This brief covers 11 films that contain zinc. For each, it gives surface energy and mean nearest-neighbour distance. The values come from MACE-MPA-0 calculations run in MACE 0.3.16.

| crystal | crystal structure | film | surface energy (J/m²) | mean nearest-neighbour distance (Å) |
|---|---|---|---|---|
| Zn2Al7(10-10) | P-31m | 16.9 Å | 0.80 | 2.787 |
| MgZnTe2(100) | Pmn2_1 | 6.7 Å | 0.22 | 2.673 |
| Mg3ZnS4(110) | P4/mmm | 5.1 Å | 0.32 | 2.499 |
| ZnCdSe2(11-20) | R3m | 6.3 Å | 0.28 | 2.494 |
| ZnAl4Ni(100) | I422 | 15.1 Å | 0.99 | 2.493 |
| Li2ZnCdP2(11-20) | R3m | 4.2 Å | 0.55 | 2.470 |
| ZnCd2SeS2(100) | I-4m2 | 6.1 Å | 0.34 | 2.462 |
| Zn3CdO4(11-20) | P3m1 | 8.4 Å | 0.71 | 1.984 |
| MgZn2O3(11-20) | P3m1 | 6.5 Å | 1.07 | 1.930 |
| ScZnAlO4(11-20) | R3m | 8.0 Å | 1.12 | 1.908 |
| ZnSiN2(11-20) | R3m | 7.6 Å | 0.99 | 1.769 |

The surface energy and the mean nearest-neighbour distance tend to move in opposite directions. Crystals with a higher surface energy mostly have a smaller mean nearest-neighbour distance. The trend fails for Zn2Al7(10-10) and ZnCdSe2(11-20). By surface energy, Zn2Al7(10-10) is ahead: 0.80 J/m² against 0.28 J/m². By mean nearest-neighbour distance, the result is larger for Zn2Al7(10-10): 2.787 Å against 2.494 Å. The 3 crystals that contain aluminium have a mean surface energy of 0.97 J/m². The others average 0.56 J/m².